# Crystals that contain palladium: formation energy, volume per atom and density

For 9 crystals that contain palladium we computed the formation energy, volume per atom and density with PBE in VASP, and the results are collected in the table.

```
crystal     structure  formation energy (eV/atom)  volume per atom (Å³)  density (g/cm³)
Li2PdP2O7        Imma                      -2.008                 13.04            3.122
PdTe2            Pa-3                      -0.288                 24.90            8.037
Co2PdIrSi4         Pm                      -0.582                 13.20            8.319
Pd2PtRuSi4         Pm                      -0.613                 14.73            8.754
In2NiPd        P2_1/m                      -0.276                 17.60            9.309
Ni3Pd            C2/m                       0.030                 12.10            9.693
NiPdIr2Si4         Pm                      -0.613                 14.13            9.720
Cu3Pd7             C2                      -0.038                 14.49           10.724
PdPtSi          I-4m2                      -0.685                 15.70           11.619
```

In this table the formation energy and the density show no clear relation to each other.

With PBE, calculated volumes usually come out a little larger than measured, so the densities are a little too low.